# Band gap and volume per atom of crystals that contain barium

I ran r2SCAN calculations in VASP for 7 crystals that contain barium and collected their band gap and volume per atom in the table below. These results say nothing about whether each crystal can be made. Some of the listed ones exist only on paper.

```
crystal    structure  band gap (eV)  volume per atom (Å³)
Ba2NbAlO6     P4/mmm          0.676                 12.86
BaNa6As         R-3m          0.000                 34.90
BaGaSn4         P3m1          0.000                 29.06
BaMg2AsP        P4mm          1.514                 28.93
BaTiF6          R-3m          4.997                 14.26
BaPbSO6        F-43m          0.000                 15.41
BaNa6P          R-3m          0.000                 41.45
```

Crystals with a larger volume per atom tend to have a smaller band gap, though not in every case. One exception is BaMg2AsP: its volume per atom is larger than that of Ba2NbAlO6 (28.93 Å³ against 12.86 Å³), yet its band gap is larger (1.514 eV against 0.676 eV). BaNa6P has the largest volume per atom in the table, at 41.45 Å³, and Ba2NbAlO6 the smallest volume per atom, at 12.86 Å³.